## Calculated mean nearest-neighbour distance, maximum zone-centre phonon frequency without LO shift and density for crystals of space group R3m

This brief covers 10 crystals of space group R3m. The mean nearest-neighbour distance, maximum zone-centre phonon frequency without LO shift and density in the table come from my SevenNet-0 calculations in SevenNet 0.13.0. Mean atomic masses come from the chemical formulas and are not part of the computed results.

```
crystal,mean nearest-neighbour distance (Å),"max. phonon at Γ, no LO shift (cm⁻¹)",mean atomic mass (u),density (g/cm³)
Si3SnO8,1.638,1184,27.6,2.3
Ca3LaTa3O12,2.048,897,52.3,6.7
TaSi7C8,1.901,826,29.6,4.5
GaBAs2,2.198,534,57.6,5.3
Al7As6P,2.455,399,47.8,3.4
Si3Ge,2.376,394,39.2,3.1
Al3Ga2BiAs4,2.499,303,72.9,4.8
Mg2ZnCd2Te5,2.788,253,97.7,4.7
ZnSnTeSe,2.729,191,97.7,5.7
Ti2CoRuSb2,2.586,183,83.2,7.5
```

For maximum zone-centre phonon frequency without LO shift, the range runs from 183 cm⁻¹ for Ti2CoRuSb2 up to 1184 cm⁻¹ for Si3SnO8. On the whole, a larger mean nearest-neighbour distance mostly comes with a lower maximum zone-centre phonon frequency without LO shift here. Mg2ZnCd2Te5 and Ti2CoRuSb2 do not fit the tendency. With 2.788 Å against 2.586 Å, Mg2ZnCd2Te5 has the larger mean nearest-neighbour distance, while its maximum zone-centre phonon frequency without LO shift of 253 cm⁻¹ is higher than the 183 cm⁻¹ of Ti2CoRuSb2.